Listed are 12 nitrogen vacancies in crystals that contain nitrogen with their outward shift of the neighbours and maximum shift of a host atom, each calculated with MACE-MPA-0 in MACE 0.3.16.

\begin{tabular}{lrrrr}
\hline
crystal & crystal structure & defect & mean outward shift of neighbours (Å) & max. shift of a host atom (Å) \\
\hline
TaNbN & P31m & N vacancy (site 2 of 2), cell of 26 atoms & 0.0 & 0.023 \\
TaNb3N4 & Pmm2 & N vacancy (next to 5 Nb and 1 Ta), cell of 31 atoms & 0.0 & 0.015 \\
TaNbN2 & P-3m1 & N vacancy, cell of 35 atoms & 0.0 & 0.041 \\
MoN & P6\_3/mmc & N vacancy, cell of 31 atoms & -0.1 & 0.088 \\
AlN & wurtzite & N vacancy, −0.5\% biaxial strain in the (0001) plane, cell of 35 atoms & -0.1 & 0.083 \\
ZrWN2 & P-6 & N vacancy, cell of 35 atoms & -0.1 & 0.412 \\
GaAlN2 & Cm & N vacancy (site 1 of 6), cell of 35 atoms & -0.1 & 0.122 \\
Ga3In2N5 & C2 & N vacancy (site 2 of 3), cell of 29 atoms & -0.1 & 0.272 \\
GaInN2 & P3m1 & N vacancy (next to 1 Ga and 3 In), cell of 35 atoms & -0.1 & 0.217 \\
LiSiNO & Pca2\_1 & N vacancy, cell of 31 atoms & -0.2 & 0.233 \\
Al2Ga3P3N2 & R3m & N vacancy (1-fold site), cell of 29 atoms & -0.3 & 0.486 \\
GaInSbN & R3m & N vacancy, cell of 27 atoms & -1.0 & 1.008 \\
\hline
\end{tabular}

As a tendency, crystals whose maximum shift of a host atom is larger have a smaller outward shift of the neighbours. A counterexample is the N vacancy in ZrWN2, whose maximum shift of a host atom of 0.412 Å is larger than the 0.233 Å of the N vacancy in LiSiNO, while its outward shift of the neighbours, −0.1 Å, is larger than the −0.2 Å found for the N vacancy in LiSiNO.

Averaged over the 3 crystals that contain indium, the maximum shift of a host atom is 0.499 Å, against 0.167 Å for the rest. No crystal in the table exceeds the maximum shift of a host atom of the N vacancy in GaInSbN (1.008 Å), and none falls below that of the N vacancy in TaNb3N4 (0.015 Å).